## Calculated values of volume per atom, formation energy and maximum zone-centre phonon frequency without LO shift for crystals of space group R3m

We calculated the volume per atom, formation energy and maximum zone-centre phonon frequency without LO shift of 8 crystals of space group R3m with LDA as implemented in CP2K 2026.2, and the values are collected in the table.

\begin{tabular}{lrrr}
\hline
crystal & volume per atom (Å³) & formation energy (eV/atom) & max. phonon at Γ, no LO shift (cm⁻¹) \\
\hline
GaBN2 & 8.44 & -0.8085 & 1087.79 \\
BAsN2 & 11.85 & -0.2723 & 1029.45 \\
GaAlP2 & 20.09 & -0.3383 & 447.17 \\
GeSnSeS & 22.34 & -0.3464 & 213.28 \\
Ga2SbAs & 25.02 & -0.2071 & 258.06 \\
GeBi2Se4 & 26.23 & -0.2511 & 203.67 \\
Bi3SbSe6 & 26.82 & -0.2991 & 196.87 \\
SiPbAs2 & 27.78 & 0.1210 & 447.74 \\
\hline
\end{tabular}

When the crystals were compared pairwise, the one with the higher formation energy usually also had the larger volume per atom. Compared with GeSnSeS, BAsN2 had a higher formation energy (-0.2723 eV/atom against -0.3464 eV/atom) but a smaller volume per atom (11.85 Å³ against 22.34 Å³), contrary to the trend. The 3 crystals that contain arsenic had a mean formation energy of -0.1195 eV/atom, compared with -0.4087 eV/atom for the remainder. Of the crystals in the table, SiPbAs2 had the highest formation energy (0.1210 eV/atom) and GaBN2 the lowest formation energy (-0.8085 eV/atom). As is usual for LDA, the calculated volumes were expected to be a little too small and the densities a little too high.